Crystals that contain scandium: density of states near the Fermi level and Fermi velocity

Below you'll find density of states near the Fermi level and Fermi velocity of 19 crystals that contain scandium, as calculated with PBE in CP2K. The crystal structures had been relaxed with PBEsol before these calculations. Mean atomic mass in the table comes from the formula, not from the calculations.

| crystal | DOS within 0.2 eV of the Fermi level (states/eV per atom) | mean Fermi velocity (×10⁵ m/s) | mean atomic mass (u) |
|---|---|---|---|
| LuScPCl (R3m) | 0.40 | 4.291 | 71.59 |
| ScH2 (fluorite) | 0.23 | 5.710 | 15.66 |
| ScTaPt2 (Amm2) | 0.62 | 3.342 | 154.02 |
| ScPd3 (Cu3Au type) | 0.67 | 3.682 | 91.05 |
| ScPt (CsCl type) | 0.58 | 7.668 | 120.02 |
| Y2ScNb (Pmm2) | 1.23 | 2.369 | 78.92 |
| ScTiGa2 (Pmm2) | 1.10 | 2.365 | 58.07 |
| ScZrCu2 (P4/mmm) | 1.07 | 2.768 | 65.82 |
| ScHfCu2 (P4/mmm) | 1.09 | 2.670 | 87.63 |
| ScAl3 (Cu3Au type) | 0.32 | 7.292 | 31.48 |
| ScNbMo2 (P2/m) | 0.99 | 4.080 | 82.44 |
| ScRu (CsCl type) | 0.87 | 5.404 | 73.01 |
| ScCu (Cmcm) | 0.82 | 2.622 | 54.25 |
| ScZrGa2 (Pmmm) | 0.79 | 3.455 | 68.91 |
| ScTaAlGa (Pmm2) | 0.64 | 3.935 | 80.65 |
| ScTe (zinc blende) | 0.87 | 3.418 | 86.28 |
| ScVAl2 (Pmmm) | 0.82 | 2.772 | 37.47 |
| ScTe (rock salt) | 0.72 | 5.757 | 86.28 |
| ScNbGa2 (Pmm2) | 0.69 | 3.094 | 69.33 |

ScPt has the highest Fermi velocity here (7.668 ×10⁵ m/s), and ScTiGa2 the lowest (2.365 ×10⁵ m/s). Crystals with a higher density of states near the Fermi level mostly have a lower Fermi velocity, though not in every case. ScRu goes against this: its density of states near the Fermi level is higher than that of ScTaPt2 (0.87 states/eV per atom against 0.62 states/eV per atom), yet its Fermi velocity is higher, 5.404 ×10⁵ m/s against 3.342 ×10⁵ m/s. For the 3 entries that contain copper, the mean Fermi velocity comes to 2.687 ×10⁵ m/s. The remaining crystals average 4.290 ×10⁵ m/s.